# Calculated effective hole mass and bulk modulus of crystals that contain aluminium

The following 14 crystals that contain aluminium are listed with their effective hole mass and bulk modulus, as calculated with PBEsol in the program GPAW 26.7.0.

| crystal | hole mass (mₑ) | bulk modulus (GPa) |
|---|---|---|
| Al2InSb3 (Imm2) | 0.137 | 49 |
| Al2InAs3 (P3m1) | 0.184 | 66 |
| ZnAlSbTe (R3m) | 0.187 | 52 |
| AlBAs2 (P-4m2) | 0.217 | 96 |
| AlAgTe2 (I-42d) | 0.226 | 51 |
| Al4SbAs2P (I-4) | 0.246 | 70 |
| Al2AsP (R3m) | 0.277 | 79 |
| Al8SbAs7 (Pm) | 0.286 | 69 |
| Al2InP3 (Imm2) | 0.319 | 80 |
| AlAgSe2 (I-42d) | 0.326 | 62 |
| Al5SbAs4 (Imm2) | 0.337 | 68 |
| Ba2AlGaSi2H2 (Cm) | 0.642 | 53 |
| SrAlGaSe4 (P4/nbm) | 0.690 | 34 |
| MgAlSe2I (P2/m) | 0.742 | 34 |

Grouping the table shows a mean bulk modulus of 43 GPa among the 3 crystals that contain selenium and of 67 GPa among the remainder. No consistent pattern links the effective hole mass to the bulk modulus in these data.